The defect formation energy and outward shift of the neighbours of 16 point defects in crystals that contain nitrogen were calculated with MACE-MPA-0+D3(BJ) in MACE and are tabulated below.

| crystal | crystal structure | defect | defect formation energy (eV) | mean outward shift of neighbours (Å) |
|---|---|---|---|---|
| AlBN2 | Cm | B vacancy (site 2 of 3), cell of 35 atoms | 5.2 | 0.184 |
| Al2GaN3 | P3m1 | N vacancy (site 5 of 6), cell of 47 atoms | 5.6 | -0.061 |
| YSc2N3 | Pmmm | Sc-on-Y antisite, cell of 24 atoms | -0.7 | -0.064 |
| Ga2InN3 | P6_3mc | N vacancy (next to 1 Ga and 3 In), cell of 35 atoms | 1.1 | -0.135 |
| Sc3AlN4 | C2/m | N vacancy (next to 2 Al and 4 Sc), cell of 31 atoms | 3.4 | 0.114 |
| Sc3In2N5 | R-3m | Sc-on-In antisite, cell of 30 atoms | -4.8 | -0.036 |
| Si2GeN4 | Cc | Ge-on-Si antisite (site 2 of 2), cell of 28 atoms | 2.4 | 0.090 |
| LaSc3N4 | Cmmm | N vacancy (next to 2 La and 4 Sc), cell of 31 atoms | 2.1 | 0.087 |
| Si2N2O | Cmc2_1 | O vacancy, cell of 29 atoms | 6.1 | -0.247 |
| Ge3N4 | P31c | Ge vacancy (site 2 of 2), cell of 27 atoms | 8.5 | -0.085 |
| Sc3AlInN5 | Cm | N vacancy (site 3 of 5), cell of 29 atoms | 2.9 | 0.094 |
| SiGe5N8 | Pm | N vacancy (site 4 of 8), cell of 27 atoms | 2.3 | -0.123 |
| AlGaInN3 | P3m1 | Ga vacancy, cell of 23 atoms | 3.7 | 0.131 |
| Al5GaN6 | Cm | N vacancy (site 6 of 6), cell of 35 atoms | 5.8 | -0.064 |
| Mg2SiGeN4 | Pc | Ge-on-Si antisite, cell of 32 atoms | 2.6 | 0.102 |
| InN | wurtzite | N vacancy, cell of 35 atoms | 1.3 | -0.146 |

The Ge vacancy in Ge3N4 has the highest defect formation energy in the table, at 8.5 eV, and the Sc-on-In antisite in Sc3In2N5 the lowest, at -4.8 eV. Defect formation energy and outward shift of the neighbours are not clearly related in these crystals. Crystals that contain scandium, 5 in number, average a defect formation energy of 0.6 eV, the others 4.1 eV.

Each defect is neutral, and its energy assumes that atoms are exchanged with the pure elements.